### Calculated effective electron mass and volume per atom of crystals that contain chromium

The following table holds 7 crystals that contain chromium. For each of them the effective electron mass and volume per atom were calculated with LDA, and the program used was SIESTA.

| crystal | electron mass (mₑ) | volume per atom (Å³) |
|---|---|---|
| NaCrSe2 (R-3m) | 0.3 | 19.604 |
| NaCrS2 (R-3m) | 0.8 | 16.731 |
| Na6Cr2BrClO8 (P4mm) | 2.3 | 15.194 |
| Cr2Ag6BrClO8 (P4mm) | 1.8 | 15.052 |
| CrW3O12 (Cm) | 0.5 | 13.253 |
| CrSi2 (P6_422) | 0.8 | 11.393 |
| CrSbO3 (R3c) | 0.5 | 11.129 |

The effective electron mass is largest for Na6Cr2BrClO8, at 2.3 mₑ, and smallest for NaCrSe2, at 0.3 mₑ. For these crystals, the effective electron mass does not rise or fall in any regular way with the volume per atom. Averaged over the 4 crystals that contain oxygen, the effective electron mass is 1.3 mₑ, compared with 0.6 mₑ for the remaining crystals.